# A look at bulk modulus and density across crystals of space group Pmm2

Here are 14 crystals of space group Pmm2, and for each one we've got the bulk modulus and density, computed with PET-OMAD-S using UPET.

```
crystal	bulk modulus (GPa)	density (g/cm³)
In4As3P	55.67	5.395
NbRe2WP4	223.39	11.239
Zr3Ti3C2N4	241.04	6.347
TaNb5C6	261.06	8.771
TaNb3Bi4	113.84	11.987
TaMoC2	297.55	11.661
YHf2Nb	85.60	10.032
GaInSbP	55.68	5.229
AlGaIn2Sb4	44.08	5.340
TaNb2VAs2P2	171.95	8.309
Lu2Ga3In3	64.85	9.056
AlGaSbN	76.14	5.293
Pt3Ru5	301.62	16.250
Lu2Al3In3	69.17	7.766
```

- Pt3Ru5 has the highest density here, 16.250 g/cm³. At the other end is GaInSbP, with 5.229 g/cm³.
- In most cases, a crystal with a higher density also has a higher bulk modulus.
- One exception is TaNb3Bi4 against TaNb5C6: TaNb3Bi4 has the higher density (11.987 g/cm³ versus 8.771 g/cm³), but its bulk modulus is lower, 113.84 GPa versus 261.06 GPa.
- Likewise, for YHf2Nb and Zr3Ti3C2N4 the density is higher for YHf2Nb (10.032 g/cm³ vs. 6.347 g/cm³), while the bulk modulus of YHf2Nb is lower, 85.60 GPa against 241.04 GPa.
- Take the 3 crystals that contain antimony: mean density 5.287 g/cm³. The others: mean density 9.710 g/cm³.

These calculations don't show which of the crystals can be made. A few of them are known only on paper.